The bulk modulus, minimum optical phonon frequency and volume per atom of crystals that contain sulfur from calculation

For 18 crystals that contain sulfur, the bulk modulus, minimum optical phonon frequency and volume per atom given below were calculated with PET-OMat-S in UPET.

| crystal | structure | bulk modulus (GPa) | min. optical phonon at Γ (cm⁻¹) | volume per atom (Å³) |
|---|---|---|---|---|
| Li2BiSbS6 | R-3 | 22 | 43 | 22.63 |
| Na2BeSnS4 | I-4 | 35 | 94 | 23.13 |
| AlHgSbS | R3m | 43 | 27 | 28.73 |
| Cd5Te2S3 | I-4m2 | 44 | 30 | 29.91 |
| Hg5SeS4 | Cm | 47 | 25 | 27.72 |
| BaCa7Zn4S12 | Pm | 49 | 41 | 22.32 |
| MgCdSeS | Pmm2 | 49 | 64 | 26.41 |
| MgCd2SeS2 | P3m1 | 50 | 39 | 26.34 |
| MgCd5SeS5 | P31m | 52 | 45 | 26.23 |
| MgTiBi2S6 | R3 | 53 | 56 | 23.19 |
| GePb3S4 | P4/mmm | 54 | -159 | 25.54 |
| AlCuTeS | I2_12_12_1 | 60 | 52 | 23.02 |
| ZrWS8 | P422 | 63 | 127 | 19.03 |
| TaWS8 | P422 | 64 | -129 | 18.32 |
| Sc2Cu2SeS3 | C2 | 67 | 56 | 21.93 |
| SrCu2S2 | I4/mmm | 75 | 78 | 17.97 |
| Sc4Se3S | Pm-3m | 82 | -32 | 19.92 |
| TiWCS | P-6m2 | 193 | 62 | 12.67 |

The bulk modulus ranges from 22 GPa for Li2BiSbS6 to 193 GPa for TiWCS. Crystals with a higher bulk modulus tend to have a smaller volume per atom. The trend does not hold for MgCd2SeS2 relative to Li2BiSbS6. The bulk modulus is higher for MgCd2SeS2 (50 GPa) than for Li2BiSbS6 (22 GPa), while the volume per atom is larger for MgCd2SeS2 (26.34 Å³) than for Li2BiSbS6 (22.63 Å³). A mean bulk modulus of 107 GPa is found for the 3 crystals that contain tungsten, compared with 52 GPa for all others.

Where the table reports a negative phonon frequency, the mode is in fact imaginary, and the structure cannot be stable in this arrangement.